Formation energy, Debye temperature and lattice parameter a of crystals of space group P2_1/c that contain sulfur

The formation energy, Debye temperature and lattice parameter a given here for 6 crystals of space group P2_1/c that contain sulfur are calculated values (PET-OMAD-S, UPET 0.3.1).

| crystal | formation energy (eV/atom) | elastic Debye temperature (K) | a (Å) |
|---|---|---|---|
| PdSeS | -0.2970 | 220.85 | 5.6594 |
| MgBeS4 | -0.7411 | 551.21 | 5.7568 |
| ZrS2 | -1.5713 | 351.04 | 6.0288 |
| TaInSe2S2 | -0.5228 | 291.22 | 6.2927 |
| Pt5S4 | -0.3961 | 287.02 | 6.4230 |
| Ca2ZrSnS6 | -1.4375 | 341.39 | 6.4986 |

For most pairs of crystals in the table, the one with the higher Debye temperature has the lower formation energy. An exception is MgBeS4: its Debye temperature is higher than that of ZrS2 (551.21 K against 351.04 K), yet its formation energy is higher (-0.7411 eV/atom against -1.5713 eV/atom).